# The surface energy and density of states near the Fermi level of films with (11-20) faces that contain silicon from calculation

Below are the surface energy and density of states near the Fermi level of 15 films with (11-20) faces that contain silicon, obtained from PBEsol calculations in GPAW.

| crystal | crystal structure | film | surface energy (J/m²) | DOS within 0.2 eV of the Fermi level (states/eV per atom) |
|---|---|---|---|---|
| Al2CuSiN4(11-20) | P-6m2 | 7.9 Å | 1.7 | 0.182 |
| Si3Ge2C(11-20) | P3m1 | 7.3 Å | 0.7 | 0.230 |
| Si4GeC(11-20) | P3m1 | 7.2 Å | 0.9 | 0.241 |
| CaSi2(11-20) | CdI2 type | 9.7 Å | 0.9 | 0.260 |
| SnGeSiC(11-20) | R3m | 9.3 Å | 1.2 | 0.266 |
| YSi2(11-20) | P6/mmm | 10.2 Å | 0.7 | 0.376 |
| VSiC2(11-20) | P3m1 | 4.7 Å | 2.4 | 0.395 |
| CoNiSi2Ge2(11-20) | R-3m | 3.9 Å | 1.4 | 0.461 |
| W2SiC(11-20) | P-6m2 | 10.4 Å | 2.9 | 0.461 |
| CdSiP2(11-20) | R3m | 5.9 Å | 0.5 | 0.474 |
| TiNiSi4(11-20) | R-3m | 3.6 Å | 1.6 | 0.495 |
| CoNiSi4(11-20) | R-3m | 3.8 Å | 1.7 | 0.498 |
| CoRuSi2Sb2(11-20) | R3m | 4.2 Å | 0.8 | 0.544 |
| TiTaSi2(11-20) | R-3m | 3.6 Å | 2.0 | 0.630 |
| BaAlSi(11-20) | P-6m2 | 10.7 Å | 0.9 | 0.634 |

No consistent trend links the density of states near the Fermi level to the surface energy here. The lowest surface energy, 0.5 J/m², belongs to CdSiP2(11-20), and the highest, 2.9 J/m², to W2SiC(11-20).